The following table holds the band gap and effective electron mass of 7 crystals of space group P3m1. Each value was obtained from a PW91 calculation in Quantum ESPRESSO 7.5. The structures used here come from an earlier relaxation with PBEsol.

| crystal | band gap (eV) | electron mass (mₑ) |
|---|---|---|
| Zn3PbS4 | 0.747 | 0.67 |
| YAlN2 | 1.837 | 0.26 |
| ScInN2 | 1.474 | 0.21 |
| MgZnSe2 | 1.654 | 0.13 |
| Y3Sc2GaN6 | 0.334 | 0.26 |
| GaInN2 | 0.383 | 0.06 |
| TiSiC2 | 1.177 | 0.91 |

Within this set, knowing the effective electron mass of a crystal says little about its band gap. A mean effective electron mass of 0.20 mₑ holds for the 4 crystals that contain nitrogen. The rest have a mean of 0.57 mₑ.